This table holds calculated net spin moments per atom for 13 crystals that contain iron. The method is PBEsol, and the program is Quantum ESPRESSO. All crystal structures had first been relaxed with PBE. The column of mean atomic mass follows directly from each formula.

| crystal | structure | net moment per atom (μB) | mean atomic mass (u) |
|---|---|---|---|
| Fe2Co3Ag3 | P4mm | 1.37 | 76.51 |
| FeGe | P2_13 | 0.54 | 64.24 |
| Fe2Co2N | P4/mmm | 1.59 | 48.71 |
| LaAl2FeO6 | P4/mmm | 0.50 | 34.47 |
| FeAsO4 | Cmcm | 0.82 | 32.46 |
| Fe3Ni7Pt2 | Pmmm | 1.22 | 80.71 |
| Sr3ZnFe2O6 | P4/mmm | 0.54 | 44.66 |
| FeSb2 | Pnnm | 0.31 | 99.79 |
| MnFe2 | Fmmm | 1.72 | 55.54 |
| NbFePb2O6 | Pmm2 | 0.50 | 65.91 |
| MnFeNi9Pt | P3m1 | 1.02 | 69.51 |
| MnFe2Ni8Pd | P4mm | 1.21 | 61.88 |
| Mn2FeTe3 | R32 | 1.63 | 91.42 |

Here mean atomic mass says little about net spin moment per atom.

Some of these crystals exist only on paper, and calculations like these do not show which can be made.